Mean nearest-neighbour distance, formation energy and density of crystals of two elements

For 9 crystals of two elements I computed the mean nearest-neighbour distance, formation energy and density with PET-OMat-S. The calculations were carried out in UPET, and the table summarizes the results. I obtained the mean atomic mass from the chemical formula alone, not from the calculations.

```
crystal             mean nearest-neighbour distance (Å)  formation energy (eV/atom)  mean atomic mass (u)  density (g/cm³)
TaCu (NiAs type)                                 2.4539                        0.62                 122.2           12.374
FePd (P-3m1)                                     2.6002                        0.02                  81.1            9.710
CoNi3 (Cu3Au type)                               2.4802                        0.01                  58.8            9.043
In3Cu7 (C2)                                      2.6454                        0.06                  78.9            8.770
Al2Re (P6_3/mmc)                                 2.5476                        0.18                  80.1            8.027
LaAg2 (P6/mmm)                                   2.9876                       -0.31                 118.2            7.879
ScAg (CsCl type)                                 2.9767                       -0.28                  76.4            6.249
Zn3As2 (Pn-3m)                                   2.5831                        0.02                  69.2            5.413
CsH (CsCl type)                                  3.3396                       -0.13                  67.0            3.878
```

The calculated formation energy is lowest for LaAg2, with -0.31 eV/atom, and highest for TaCu, with 0.62 eV/atom. Crystals with a larger mean nearest-neighbour distance tend to have a lower formation energy, although the trend is not strict.

This does not hold for In3Cu7 and CoNi3. Although In3Cu7 has the larger mean nearest-neighbour distance (2.6454 Å against 2.4802 Å), its formation energy (0.06 eV/atom) is higher than that of CoNi3 (0.01 eV/atom). Although the mean nearest-neighbour distance is almost equal for TaCu (2.4539 Å) and CoNi3 (2.4802 Å), the formation energy is 0.62 eV/atom for the former and 0.01 eV/atom for the latter.